## Calculated band gaps of crystals of space group Cm

The table lists the band gaps of 17 crystals of space group Cm, calculated with PBEsol in VASP. The mean atomic mass is simply worked out from the formula, not obtained from the calculations.

```
crystal     mean atomic mass (u)  band gap (eV)
B                           10.8           0.00
Ge                          72.6           0.00
NbSb                       107.3           0.00
Al2Au                       83.6           0.00
Si9Ge7                      47.6           0.07
AlGaInBAs4                  65.3           0.14
SiGe3                       61.5           0.16
Bi4Te3                     174.1           0.25
Cd4Te3S                    108.1           0.37
Al3InSb4                    85.4           0.89
PbSe                       143.1           1.60
YAl3N4                      28.2           2.41
KI                          83.0           3.82
RbBr                        82.7           3.93
CsBr                       106.4           4.23
KBr                         59.5           4.28
SrCl2                       52.8           5.24
```

Sorting the crystals by band gap leaves the mean atomic mass without any clear order, so the two appear unrelated in this set. Among the crystals, 3 contain bromine. Their mean band gap is 4.15 eV, while the other crystals have a mean of 1.07 eV. Along the series KBr 4.28 eV, RbBr 3.93 eV, CsBr 4.23 eV, where one element moves down its group, the band gap does not change in one direction throughout.